## The Debye temperature, Poisson's ratio, bulk modulus and effective hole mass of crystals that contain aluminium

The following table gives calculated Debye temperature, Poisson's ratio, bulk modulus and effective hole mass for 8 crystals that contain aluminium. The calculations used r2SCAN as implemented in VASP.

| crystal | structure | elastic Debye temperature (K) | Poisson's ratio | bulk modulus (GPa) | hole mass (mₑ) |
|---|---|---|---|---|---|
| GaAlAs2 | P-4m2 | 374.9 | 0.24 | 74.59 | 0.197 |
| Al2InAs3 | P3m1 | 336.1 | 0.27 | 69.32 | 0.217 |
| Al4As3P | Amm2 | 437.0 | 0.25 | 79.91 | 0.287 |
| Al3As2P | P3m1 | 448.0 | 0.26 | 81.01 | 0.300 |
| Al2PN | Pmc2_1 | 695.8 | 0.27 | 133.66 | 0.449 |
| Al4SeC2S | I-4 | 624.5 | 0.24 | 116.29 | 0.465 |
| AlIn2N3 | Immm | 607.4 | 0.25 | 206.47 | 0.541 |
| AlN | rock salt | 1243.5 | 0.16 | 278.45 | 0.583 |

The effective hole mass is largest for AlN, with 0.583 mₑ, and smallest for GaAlAs2, with 0.197 mₑ. A larger effective hole mass tends to go with a higher bulk modulus, although not in every case. Al2InAs3 has a larger effective hole mass than GaAlAs2 (0.217 mₑ against 0.197 mₑ), yet its bulk modulus is lower, at 69.32 GPa against 74.59 GPa.